# Computed density, formation energy and volume per atom of crystals of space group P3m1 that contain nitrogen

Each row is one of 9 crystals of space group P3m1 that contain nitrogen. The columns give the density, formation energy and volume per atom. These are calculated values, obtained with LDA in VASP.

\begin{tabular}{lrrr}
\hline
crystal & density (g/cm³) & formation energy (eV/atom) & volume per atom (Å³) \\
\hline
ZrHf2Nb3N6 & 10.387 & -1.824 & 10.8 \\
Al2WMoN4 & 7.450 & -0.947 & 10.9 \\
TiVMoN3 & 7.264 & -1.398 & 9.0 \\
In6SbAs3N2 & 6.179 & 0.062 & 23.8 \\
In2PN & 5.810 & -0.021 & 19.6 \\
Ga6SbAs3N2 & 5.762 & -0.088 & 19.0 \\
GaB2AsN2 & 5.309 & -0.384 & 10.1 \\
AlB3SbN3 & 4.863 & -0.733 & 9.5 \\
Al6SbAs3N2 & 3.954 & -0.399 & 18.8 \\
\hline
\end{tabular}

The volume per atom is largest for In6SbAs3N2 and smallest for TiVMoN3. The values are 23.8 Å³ and 9.0 Å³. As a rule of thumb, a higher formation energy comes with a larger volume per atom in this table. Some crystals do not follow it. The trend does not hold for GaB2AsN2 and Al2WMoN4. Formation energy: -0.384 eV/atom for GaB2AsN2, -0.947 eV/atom for Al2WMoN4. Volume per atom: 10.1 Å³ for GaB2AsN2, 10.9 Å³ for Al2WMoN4. So GaB2AsN2 has the higher formation energy, but its volume per atom is smaller. In the series Al6SbAs3N2 18.8 Å³, Ga6SbAs3N2 19.0 Å³, In6SbAs3N2 23.8 Å³, one element moves down its group. The volume per atom rises at each step. For the 4 crystals that contain arsenic, the volume per atom averages 17.9 Å³. For the remaining crystals it averages 12.0 Å³.